Each row below is one of 13 films that contain nitrogen, with its surface energy and mean nearest-neighbour distance as calculated by UPET 0.3.1 using PET-OMAD-S.

\begin{tabular}{lrrrr}
\hline
crystal & crystal structure & film & surface energy (J/m²) & mean nearest-neighbour distance (Å) \\
\hline
ZrHfN2(110) & P4/mmm & 4.5 Å & 1.5 & 2.1843 \\
ZrN(110) & rock salt & 8.1 Å & 2.8 & 2.1791 \\
MgAgN(010) & Pnma & 7.1 Å & 1.2 & 2.1619 \\
ZrTiN2(110) & P4/mmm & 11.0 Å & 1.3 & 2.1443 \\
TiNb2N3(010) & Cmcm & 15.3 Å & 2.0 & 2.1343 \\
ScGaN2(001) & Fd-3m & 6.5 Å & 1.0 & 2.1314 \\
HfTiN(010) & Pmn2\_1 & 10.4 Å & 2.4 & 2.1088 \\
Li2SnN2(10-11) & P-3m1 & 7.6 Å & 0.8 & 2.1001 \\
HfMoN2(11-20) & P-6m2 & 5.9 Å & 2.3 & 2.0714 \\
ZrNF(001) & P2\_1/c & 7.9 Å & 2.1 & 2.0511 \\
Hf2AgN3(11-20) & R-3m & 9.8 Å & 1.8 & 2.0342 \\
WN(10-10) & wurtzite & 5.1 Å & 1.3 & 1.9273 \\
AlBPN(11-20) & P3m1 & 7.9 Å & 1.5 & 1.7078 \\
\hline
\end{tabular}

For these crystals, mean nearest-neighbour distance and surface energy vary largely independently of each other. ZrHfN2(110) and ZrN(110) have nearly the same mean nearest-neighbour distance (2.1843 Å and 2.1791 Å), but their surface energies clearly differ: 1.5 J/m² against 2.8 J/m².